Table of density, minimum direct gap and volume per atom for crystals of three elements

For 8 crystals of three elements, the density, minimum direct gap and volume per atom were calculated with MS0 using VASP. The results are given in the table.

| crystal | density (g/cm³) | minimum direct gap (eV) | volume per atom (Å³) |
|---|---|---|---|
| Al3AsP2 (Imm2) | 2.818 | 2.1 | 21.392 |
| MgZn2S3 (R3m) | 3.360 | 3.0 | 20.692 |
| Ga2TeS2 (I4_1md) | 4.168 | 2.7 | 26.385 |
| AgGaS2 (I-42d) | 4.644 | 1.5 | 21.605 |
| AlAgSe2 (I-42d) | 4.951 | 1.7 | 24.550 |
| Zn4Se3S (P-43m) | 5.000 | 1.9 | 22.022 |
| LiNbO2 (P6_3/mmc) | 5.790 | 1.9 | 9.454 |
| Ba2AuSb (Heusler) | 7.015 | 1.1 | 35.114 |

MgZn2S3 has the largest minimum direct gap of all entries, 3.0 eV, while Ba2AuSb has the smallest minimum direct gap, 1.1 eV. With some exceptions, the crystals with a larger minimum direct gap are those with a lower density. One deviation concerns LiNbO2 and AgGaS2: with 1.9 eV against 1.5 eV, LiNbO2 has the larger minimum direct gap, yet its density, 5.790 g/cm³, is higher than the 4.644 g/cm³ of AgGaS2. The 4 crystals that contain sulfur have a mean minimum direct gap of 2.3 eV, compared with 1.7 eV for the others.